Young's modulus and Debye temperature across crystals that contain yttrium

For 7 crystals that contain yttrium we have calculated the Young's modulus and Debye temperature with PET-OMat-S, using UPET 0.3.1, and the results are collected in the following table.

```
crystal        structure  Young's modulus (GPa)  elastic Debye temperature (K)
YAl8Ni4           I4/mmm                 195.94                         554.13
YCoO3               Pnma                 219.60                         564.03
LaY3Al8             C2/m                 132.11                         437.60
Y4TaN5                I4                 275.83                         544.68
Ba4Y2ScGaSe10         Cm                  41.74                         193.50
YMg                P-6m2                  40.41                         235.51
LaY3Al8            I-42d                 131.90                         436.87
```

The Young's modulus ranges from 40.41 GPa for YMg up to 275.83 GPa for Y4TaN5. In most cases, a crystal with a higher Debye temperature also has a higher Young's modulus, though this should be read as a tendency rather than a strict rule. Looking closely, YAl8Ni4 and Y4TaN5 do not fit the pattern. The Debye temperature is 554.13 K for YAl8Ni4 and 544.68 K for Y4TaN5, while the Young's modulus is 195.94 GPa for YAl8Ni4 and 275.83 GPa for Y4TaN5, so the Young's modulus of YAl8Ni4 is lower.